Listed below are 12 crystals that contain niobium with their transverse speed of sound, Poisson's ratio, formation energy and longitudinal speed of sound. All values were calculated with PET-MAD-S 1.6 in UPET 0.3.1.

| crystal | structure | transverse speed of sound (km/s) | Poisson's ratio | formation energy (eV/atom) | longitudinal speed of sound (km/s) |
|---|---|---|---|---|---|
| NbWSi2Ge2 | P4mm | 4.0 | 0.1573 | -0.1965 | 6.34 |
| Ti2NbGe6 | C222 | 3.5 | 0.2003 | -0.3722 | 5.68 |
| TaNb3As2N2 | Cm | 3.8 | 0.2265 | -0.8251 | 6.47 |
| NbMo5 | P4/mmm | 3.0 | 0.2737 | -0.0412 | 5.41 |
| TaNbMo4 | Cmmm | 2.8 | 0.2817 | -0.1192 | 5.14 |
| NbWMo2 | Cmm2 | 2.7 | 0.2883 | -0.0264 | 4.99 |
| HfNb2N3 | C2/m | 3.4 | 0.2955 | -1.4256 | 6.32 |
| Nb6AlAs | Pm-3 | 2.8 | 0.2960 | -0.3561 | 5.29 |
| NbVC | I-4m2 | 3.5 | 0.3048 | -0.4300 | 6.64 |
| Ta3Nb3CN2 | P3 | 2.9 | 0.3049 | -0.9382 | 5.57 |
| TaNbPd2 | Pccm | 1.9 | 0.3860 | -0.3569 | 4.50 |
| NbAuGeC | R3m | 1.5 | 0.4267 | 0.2144 | 4.13 |

The transverse speed of sound ranges from 1.5 km/s for NbAuGeC to 4.0 km/s for NbWSi2Ge2. The transverse speed of sound and the longitudinal speed of sound broadly rise together: the crystals with a higher transverse speed of sound mostly have a higher longitudinal speed of sound. Against this tendency, NbWSi2Ge2 has a higher transverse speed of sound than NbVC (4.0 km/s against 3.5 km/s) and still a lower longitudinal speed of sound (6.34 km/s against 6.64 km/s).